### Computed maximum atomic spin moments of crystals that contain palladium

The following table reports calculated values of the maximum atomic spin moments for 10 crystals that contain palladium, obtained at the PBEsol level in CP2K 2026.2. Unlike the other entries, the mean atomic mass is taken from the formula rather than from the calculations.

```
crystal	structure	max. spin moment of an atom (μB)	mean atomic mass (u)
Mn2Pd5Pt	P4/mmm	4.28	104.6
MnPd2	Pnma	4.12	89.3
MnFeNiPd	Pmmm	3.60	69.0
Fe2PdPt	Cmmm	3.05	103.3
Na4Cr2NiPdF14	C2/m	2.97	28.5
FeCo2Pd	C2/m	2.89	70.0
Fe2Pd	I4/mmm	2.86	72.7
Fe2Pd	C2/m	2.54	72.7
CoPd	NiAs type	1.95	82.7
Co2AgPd	P-6m2	1.93	83.0
```

The maximum atomic spin moment spans the range from 1.93 μB for Co2AgPd to 4.28 μB for Mn2Pd5Pt. Across the table, the mean atomic mass and the maximum atomic spin moment appear largely unrelated. Mn2Pd5Pt and Fe2PdPt have nearly the same mean atomic mass, 104.6 u and 103.3 u, but clearly different maximum atomic spin moments, 4.28 μB and 3.05 μB.